# A table of elastic constant C44, lattice parameter a and elastic constant C12 for crystals with the rock-salt structure

The table below lists elastic constant C44, lattice parameter a and elastic constant C12 for 19 crystals with the rock-salt structure. All values were calculated with PET-MAD-S 1.6 in UPET 0.3.1.

| crystal | C44 (GPa) | a (Å) | C12 (GPa) |
|---|---|---|---|
| GaN | 218.6 | 4.22 | 198.2 |
| ZnO | 95.6 | 4.26 | 142.6 |
| WC | 65.2 | 4.36 | 143.2 |
| ZrN | 99.1 | 4.60 | 75.1 |
| InN | 134.2 | 4.65 | 137.9 |
| CdO | 55.1 | 4.70 | 111.6 |
| InC | 50.6 | 4.79 | 88.4 |
| AlP | 61.2 | 5.06 | 56.9 |
| TiGe | 16.2 | 5.15 | 20.8 |
| MgS | 56.8 | 5.21 | 46.2 |
| LuS | 29.2 | 5.37 | 25.1 |
| GeS | 21.3 | 5.42 | 6.5 |
| BaO | 39.7 | 5.54 | 45.1 |
| SnAs | 27.9 | 5.76 | 33.7 |
| GeSn | 14.5 | 5.76 | 13.8 |
| YAs | 40.1 | 5.82 | 23.0 |
| SnS | 16.9 | 5.83 | 18.6 |
| GaTe | 26.5 | 5.86 | 33.1 |
| PbS | 16.5 | 5.98 | 19.6 |

The lattice parameter a ranges from 4.22 Å for GaN to 5.98 Å for PbS. Crystals with a larger lattice parameter a tend to have a lower elastic constant C12.

The trend does not hold for GaTe and GeS. Although GaTe has the larger lattice parameter a (5.86 Å versus 5.42 Å), its elastic constant C12 of 33.1 GPa is higher than the 6.5 GPa of GeS. BaO and TiGe do not follow the tendency either, since BaO has the larger lattice parameter a (5.54 Å vs. 5.15 Å) while its elastic constant C12 is higher than that of TiGe (45.1 GPa vs. 20.8 GPa). Replacing one element by its heavier group neighbours raises the lattice parameter a each time: GeS 5.42 Å, SnS 5.83 Å, PbS 5.98 Å.